Below are 9 crystals that contain antimony with their density, formation energy and mean nearest-neighbour distance, as calculated in UPET 0.3.1 with PET-MAD-S 1.6. The mean atomic mass is simply derived from the formula, so it does not depend on the calculations.

```
crystal	mean atomic mass (u)	density (g/cm³)	formation energy (eV/atom)	mean nearest-neighbour distance (Å)
PtSb (zinc blende)	158	9.8	-0.1674	2.60
Si2GeSb4 (P2_1/m)	88	4.5	0.3843	2.62
GaSnSbS4 (I-4m2)	63	4.7	-0.3258	2.58
BaAgSb (P6_3/mmc)	122	6.4	-0.9438	3.09
LiBeSb (P6_3mc)	46	4.5	-0.3288	2.55
Al2SbP (Cm)	52	3.5	-0.4372	2.46
CsRbAgSbI6 (P4mm)	121	4.6	-1.0536	3.17
GaSb (P4/mmm)	96	6.6	0.0646	2.85
NbSbF (R3m)	78	6.5	-1.1790	2.47
```

CsRbAgSbI6 comes out with the largest mean nearest-neighbour distance, at 3.17 Å, while Al2SbP has the smallest mean nearest-neighbour distance, at 2.46 Å. On the whole, the mean atomic mass and the mean nearest-neighbour distance go up together: a higher mean atomic mass tends to come with a larger mean nearest-neighbour distance. The trend breaks for PtSb and CsRbAgSbI6. PtSb has a mean atomic mass of 158 u and CsRbAgSbI6 one of 121 u, yet the mean nearest-neighbour distance is 2.60 Å for PtSb and 3.17 Å for CsRbAgSbI6, so smaller for PtSb.